Data on density of states near the Fermi level and mean nearest-neighbour distance for crystals of space group R-3m

Covered here: 19 crystals of space group R-3m, each with its density of states near the Fermi level and mean nearest-neighbour distance as calculated by PBEsol in Quantum ESPRESSO.

```
crystal     DOS within 0.2 eV of the Fermi level (states/eV per atom)  mean nearest-neighbour distance (Å)
Ta2Nb2WSi5                                                        0.6                                2.523
Nb4Te3                                                            1.1                                2.786
AlCo                                                              0.9                                2.468
AlSb                                                              0.5                                3.105
P                                                                 0.2                                2.310
RhPb                                                              0.5                                2.778
HfTi                                                              1.6                                2.993
TaAgP2                                                            0.3                                2.584
TaSiC2                                                            0.3                                2.091
NbMo4                                                             0.8                                2.663
MnFeCo3Pd3                                                        1.0                                2.609
NiPtSi4                                                           0.3                                2.364
TiIrSi4                                                           0.4                                2.478
CoNiSi4                                                           0.2                                2.279
Hf2W3N5                                                           0.5                                2.184
Zr4TiN5                                                           0.3                                2.234
NbRu                                                              1.2                                2.753
Al4Ni3                                                            0.6                                2.430
InWO2                                                             0.4                                2.290
```

At 3.105 Å, the mean nearest-neighbour distance of AlSb is the largest listed. TaSiC2 sits at the other end with 2.091 Å. As a rule, though not always, the entries with a higher density of states near the Fermi level also show a larger mean nearest-neighbour distance. For MnFeCo3Pd3 (density of states near the Fermi level 1.0 states/eV per atom, mean nearest-neighbour distance 2.609 Å) and AlSb (density of states near the Fermi level 0.5 states/eV per atom, mean nearest-neighbour distance 3.105 Å), the tendency fails: the higher density of states near the Fermi level belongs to MnFeCo3Pd3, yet its mean nearest-neighbour distance is smaller. Hf2W3N5 is another exception: its density of states near the Fermi level is higher than that of TaAgP2 (0.5 states/eV per atom vs. 0.3 states/eV per atom), yet its mean nearest-neighbour distance is smaller (2.184 Å vs. 2.584 Å).